## Calculated elastic constant C44, lattice parameter c and mean nearest-neighbour distance for crystals with the wurtzite structure

The following table gives calculated elastic constant C44, lattice parameter c and mean nearest-neighbour distance for 13 crystals with the wurtzite structure. The calculations used CHGNet 0.3.0 and were carried out with the chgnet package.

| crystal | C44 (GPa) | c (Å) | mean nearest-neighbour distance (Å) |
|---|---|---|---|
| GaN | 63.7 | 5.2068 | 1.9646 |
| ZnO | 30.1 | 5.2832 | 2.0032 |
| InN | 22.6 | 5.7980 | 2.1866 |
| CdO | 18.9 | 5.8844 | 2.2310 |
| CuCl | 8.5 | 6.2793 | 2.3246 |
| ZnS | 17.5 | 6.3244 | 2.3616 |
| GaP | 9.5 | 6.3664 | 2.3807 |
| MgS | 16.3 | 6.5267 | 2.4671 |
| WN | 21.5 | 6.5497 | 2.0408 |
| ZnSe | 15.8 | 6.7095 | 2.4849 |
| AlAs | 13.6 | 6.7161 | 2.4803 |
| InP | 13.3 | 6.8991 | 2.5788 |
| GaSb | 2.5 | 7.3482 | 2.6873 |

- Across the table, the elastic constant C44 mostly falls as the mean nearest-neighbour distance rises, though not in every case.
- ZnSe and CuCl run against the tendency: with a mean nearest-neighbour distance of 2.4849 Å against 2.3246 Å, ZnSe has the larger mean nearest-neighbour distance, whereas its elastic constant C44, 15.8 GPa against 8.5 GPa, is higher.
- Averaged over the 3 crystals that contain nitrogen, the elastic constant C44 is 35.9 GPa, while the remaining crystals average 14.6 GPa.